For each of 8 point defects in crystals that contain copper, the table gives the density of states near the Fermi level and defect formation energy as calculated with r2SCAN in GPAW.

| crystal | crystal structure | defect | DOS within 0.4 eV of the Fermi level (states/eV per atom) | defect formation energy (eV) |
|---|---|---|---|---|
| Mg3CuO4 | Pm-3m | O vacancy (next to 6 Mg), cell of 31 atoms | 0.26 | 7.156 |
| Al5Ni4Cu | P4/m | Al-on-Ni antisite, cell of 30 atoms | 0.27 | 1.807 |
| Al5CuWMo | P4/mmm | Al-on-W antisite, cell of 32 atoms | 0.27 | 1.697 |
| SrCuSb | P6_3/mmc | Sb-on-Cu antisite, cell of 24 atoms | 0.15 | 1.165 |
| AlCu3 | Pmmn | Cu-on-Al antisite, cell of 32 atoms | 0.29 | 1.069 |
| Mg3CdCu8 | P-4m2 | Cu vacancy (site 1 of 2), cell of 23 atoms | 0.35 | 1.049 |
| CuAsS | Pnma | Cu-on-As antisite, cell of 24 atoms | 0.27 | 0.751 |
| Al7Cu | C2/m | Cu-on-Al antisite (site 2 of 4), cell of 24 atoms | 0.37 | 0.127 |

- The highest defect formation energy belongs to the O vacancy in Mg3CuO4 and the lowest defect formation energy to the Cu-on-Al antisite in Al7Cu.
- On the whole, the density of states near the Fermi level falls as the defect formation energy rises.
- Compare the Al-on-Ni antisite in Al5Ni4Cu with the Sb-on-Cu antisite in SrCuSb: the defect formation energy is 1.807 eV against 1.165 eV, so higher for the Al-on-Ni antisite in Al5Ni4Cu, while the density of states near the Fermi level of the Al-on-Ni antisite in Al5Ni4Cu is higher, 0.27 states/eV per atom against 0.15 states/eV per atom.
- Similarly, the Cu-on-Al antisite in AlCu3 has a higher defect formation energy than the Cu-on-As antisite in CuAsS, at 1.069 eV compared with 0.751 eV, while its density of states near the Fermi level is higher, at 0.29 states/eV per atom compared with 0.27 states/eV per atom.